This table holds density and volume per atom for 14 crystals that contain molybdenum. The values come from PET-OMat-S+D3(BJ) calculations in UPET 0.3.1. Mean atomic mass comes from the formula, not from the calculations.

| crystal | structure | density (g/cm³) | volume per atom (Å³) | mean atomic mass (u) |
|---|---|---|---|---|
| W3MoSe8 | Pmm2 | 8.9 | 19.94 | 106.6 |
| WMoSe4 | Pmmn | 8.3 | 19.88 | 99.3 |
| W3MoSe4S4 | P3m1 | 8.1 | 18.73 | 91.0 |
| WMoSe3S | P3m1 | 7.9 | 19.28 | 91.5 |
| W3MoTe2S6 | Pm | 7.8 | 19.52 | 91.3 |
| Mo4Te3Se5 | Pm | 7.4 | 21.62 | 96.8 |
| W3MoS8 | Imm2 | 7.1 | 17.60 | 75.3 |
| W2Mo2SeS7 | Cm | 6.7 | 17.84 | 71.9 |
| MoSeS | Pm | 6.2 | 18.57 | 69.0 |
| Mo4Se3S5 | P3m1 | 5.9 | 18.28 | 65.1 |
| WMo3S8 | P-6m2 | 5.8 | 17.52 | 60.7 |
| Mo2SeS3 | P3m1 | 5.6 | 17.99 | 61.2 |
| TaMo2SbO11 | R3m | 4.8 | 15.58 | 44.7 |
| Li2MoF6 | P4_2/mnm | 3.6 | 11.32 | 24.9 |

The largest volume per atom belongs to Mo4Te3Se5, the smallest to Li2MoF6. Where the mean atomic mass is higher, the volume per atom is mostly larger as well. Compare W3MoS8 and Mo4Se3S5: the mean atomic mass is 75.3 u against 65.1 u, the volume per atom 17.60 Å³ against 18.28 Å³, so W3MoS8 combines a higher mean atomic mass with a volume per atom that is smaller. Mean volume per atom: 19.13 Å³ for the 9 crystals that contain selenium, 16.31 Å³ for the rest.